For 17 crystals of space group P-31c that contain fluorine, the volume per atom, formation energy and lattice parameter c come from calculations with PBE+U in VASP. The table collects them. The mean atomic mass is not a result of the calculations. It follows from the formula.

| crystal | mean atomic mass (u) | volume per atom (Å³) | formation energy (eV/atom) | c (Å) |
|---|---|---|---|---|
| BaLiFeF6 | 34.9 | 15.32 | -3.35 | 11.15 |
| BaNaFeF6 | 36.7 | 16.92 | -3.31 | 10.83 |
| BaFeAgF6 | 46.1 | 17.85 | -2.88 | 10.59 |
| SrFeAgF6 | 40.6 | 16.36 | -2.87 | 10.06 |
| FeAgPbF6 | 53.9 | 16.61 | -2.36 | 10.05 |
| CrAgPbF6 | 53.5 | 16.46 | -2.54 | 9.94 |
| CaLiCrF6 | 23.7 | 12.78 | -3.52 | 9.89 |
| CaVCuF6 | 29.8 | 14.02 | -3.08 | 9.86 |
| SrCrInF6 | 40.9 | 17.25 | -3.16 | 9.71 |
| MnCdCuF6 | 38.3 | 13.75 | -2.39 | 9.61 |
| CaFeAgF6 | 35.3 | 14.93 | -2.86 | 9.61 |
| CrCuPtF6 | 47.2 | 13.46 | -1.90 | 9.56 |
| NaCrCdF6 | 33.5 | 13.78 | -2.88 | 9.40 |
| LiCrPdF6 | 31.0 | 12.01 | -2.55 | 9.35 |
| NaCdNiF6 | 34.2 | 13.44 | -2.37 | 9.28 |
| CrCdAgF6 | 42.9 | 14.53 | -2.44 | 9.28 |
| LiMgFeF6 | 22.3 | 10.97 | -3.18 | 9.02 |

In general, a larger lattice parameter c goes with a larger volume per atom. CaLiCrF6 and CrCdAgF6 break the tendency. With 9.89 Å, CaLiCrF6 has a larger lattice parameter c than CrCdAgF6, which has 9.28 Å. Yet the volume per atom of CaLiCrF6, 12.78 Å³, is smaller than that of CrCdAgF6, 14.53 Å³. BaLiFeF6 and SrCrInF6 form one more exception. The lattice parameter c is larger for BaLiFeF6 (11.15 Å) than for SrCrInF6 (9.71 Å). The volume per atom, however, is smaller for BaLiFeF6. It is 15.32 Å³, compared with 17.25 Å³ for SrCrInF6. The 3 crystals that contain barium have a mean lattice parameter c of 10.86 Å. The others have a mean of 9.62 Å.